### Computed density, volume per atom and shear modulus for crystals of two elements

We report here the density, volume per atom and shear modulus of 13 crystals of two elements, each calculated with HSE06 in the unnamed code.

```
crystal               density (g/cm³)  volume per atom (Å³)  shear modulus (GPa)
VN (WC type)                    6.516                 8.276                  301
NbO2 (I4_1/a)                   5.949                11.622                  100
ZrC (rock salt)                 6.644                12.900                  183
CoGe2 (I4/mmm)                  8.254                13.694                   43
Cu3N (ReO3 type)                6.112                13.900                   42
VPt2 (Immm)                    17.160                14.228                  122
VMo3 (Fm-3m)                    9.526                14.764                  112
VMo7 (P4/mmm)                   9.934                15.099                  132
Nb2Ru (I4/mmm)                  9.733                16.314                   72
Zn2Ge (antifluorite)            6.184                18.204                   26
Ti2In (P6_3/mmc)                6.383                18.258                   65
ZnSe (R3m)                      5.172                23.174                   29
MgTe (rock salt)                4.840                26.059                   34
```

At 301 GPa, the shear modulus of VN is the highest in the table. That of Zn2Ge, 26 GPa, is the lowest. With few exceptions, the volume per atom is smaller where the shear modulus is higher.

For VMo7 and CoGe2, the trend does not hold: the shear modulus is 132 GPa for VMo7 and 43 GPa for CoGe2, whereas the volume per atom is 15.099 Å³ and 13.694 Å³, respectively, so the volume per atom of VMo7 is larger. The 4 crystals that contain vanadium have a mean shear modulus of 167 GPa, compared with 66 GPa for the rest.